The mean nearest-neighbour distance and density of states near the Fermi level of 7 sheets that contain copper follow. They were calculated with SIESTA, using LDA.

```
crystal          form  mean nearest-neighbour distance (Å)  DOS within 0.2 eV of the Fermi level (states/eV per atom)
CuBr2    single layer                                 2.52                                                       1.41
CuS      single layer                                 2.28                                                       1.06
Cu2TeS       3 layers                                 2.36                                                       0.60
CuSe     single layer                                 2.44                                                       0.58
CuO      single layer                                 1.92                                                       0.45
CuSnO2   single layer                                 1.99                                                       0.24
CuSn3O4      2 layers                                 2.06                                                       0.21
```

Of all entries, CuBr2 has the highest density of states near the Fermi level: 1.41 states/eV per atom. At the other end is CuSn3O4, with 0.21 states/eV per atom. The mean nearest-neighbour distance and the density of states near the Fermi level tend to rise together. A larger mean nearest-neighbour distance usually comes with a higher density of states near the Fermi level. An exception: CuSe has a larger mean nearest-neighbour distance than CuS (2.44 Å against 2.28 Å). Its density of states near the Fermi level is lower all the same (0.58 states/eV per atom against 1.06 states/eV per atom). Split the table. The 3 crystals that contain oxygen average 0.30 states/eV per atom in density of states near the Fermi level. The others average 0.91 states/eV per atom.